# Point defects in crystals that contain platinum compared by distance to the site's neighbours, change in volume per atom and density of states near the Fermi level

Here we collect the distance to the site's neighbours, change in volume per atom and density of states near the Fermi level of 18 point defects in crystals that contain platinum. Every value was calculated with PBEsol, using the unnamed code.

<table>
<tr><th>crystal</th><th>crystal structure</th><th>defect</th><th>mean distance to neighbours (Å)</th><th>change in volume (%)</th><th>DOS within 0.4 eV of the Fermi level (states/eV per atom)</th></tr>
<tr><td>AlPt</td><td>P2_13</td><td>Ir-doped, cell of 32 atoms</td><td>2.5788</td><td>-0.162</td><td>0.289</td></tr>
<tr><td>Fe3Ni4Pd3Pt2</td><td>P2/m</td><td>Mn-doped, cell of 24 atoms</td><td>2.5952</td><td>-0.915</td><td>0.917</td></tr>
<tr><td>Ni3Pt</td><td>R-3m</td><td>16.7% Pd</td><td>2.6164</td><td>4.171</td><td>1.450</td></tr>
<tr><td>Ni2Pt2SiGe3</td><td>Pm</td><td>Zn-doped, cell of 32 atoms</td><td>2.6227</td><td>-0.125</td><td>0.339</td></tr>
<tr><td>CoPt</td><td>P4/mmm</td><td>25% Ir</td><td>2.6260</td><td>-1.126</td><td>1.290</td></tr>
<tr><td>PdPtSi2</td><td>P2_1/m</td><td>12.5% Ge, −3% biaxial strain in the (010) plane</td><td>2.6286</td><td>0.908</td><td>0.236</td></tr>
<tr><td>NiPtGe</td><td>Pmmn</td><td>8.33% Cu</td><td>2.6590</td><td>0.395</td><td>0.453</td></tr>
<tr><td>Fe3Co5Pt8</td><td>Amm2</td><td>10% Mn</td><td>2.6617</td><td>0.627</td><td>1.036</td></tr>
<tr><td>Ti2VPt</td><td>Heusler</td><td>Ag-doped, cell of 32 atoms</td><td>2.7192</td><td>0.665</td><td>1.022</td></tr>
<tr><td>AlPt3</td><td>I4/mcm</td><td>Si-doped, cell of 32 atoms</td><td>2.7324</td><td>-0.064</td><td>0.478</td></tr>
<tr><td>VPt3</td><td>Cu3Au type</td><td>Ti-doped, cell of 32 atoms</td><td>2.7436</td><td>0.322</td><td>0.985</td></tr>
<tr><td>AlCuPt2</td><td>P4/mmm</td><td>Sn-doped, cell of 32 atoms</td><td>2.7516</td><td>1.657</td><td>0.216</td></tr>
<tr><td>PtMo3</td><td>Pm-3n</td><td>Pd-doped, cell of 32 atoms</td><td>2.7651</td><td>-0.107</td><td>0.984</td></tr>
<tr><td>PtSi</td><td>Pnma</td><td>25% Zr</td><td>2.7739</td><td>6.893</td><td>0.474</td></tr>
<tr><td>V3Pt</td><td>Pm-3n</td><td>Nb-doped, cell of 32 atoms</td><td>2.8083</td><td>1.167</td><td>1.226</td></tr>
<tr><td>InPt7</td><td>Fm-3m</td><td>Hg-doped, cell of 32 atoms</td><td>2.8097</td><td>0.017</td><td>1.014</td></tr>
<tr><td>Ag3Pt</td><td>Cu3Au type</td><td>Ir-doped, cell of 32 atoms</td><td>2.8244</td><td>-0.169</td><td>0.449</td></tr>
<tr><td>Pt2Bi3</td><td>P6_3/mmc</td><td>16.7% Pb</td><td>2.8365</td><td>-0.389</td><td>0.502</td></tr>
</table>

For these crystals, the distance to the site's neighbours and the change in volume per atom appear to vary independently of each other. Taking the 4 crystals that contain nickel on their own, their distance to the site's neighbours averages 2.6233 Å. For the remaining crystals the mean is 2.7328 Å. Ni3Pt with 16.7% Pd and Zn-doped Ni2Pt2SiGe3 have nearly the same distance to the site's neighbours (2.6164 Å and 2.6227 Å), but their change in volume per atom differs clearly (4.171 % against -0.125 %). Of all the crystals in the table, Pt2Bi3 with 16.7% Pb has the largest distance to the site's neighbours at 2.8365 Å, while Ir-doped AlPt has the smallest distance to the site's neighbours at 2.5788 Å.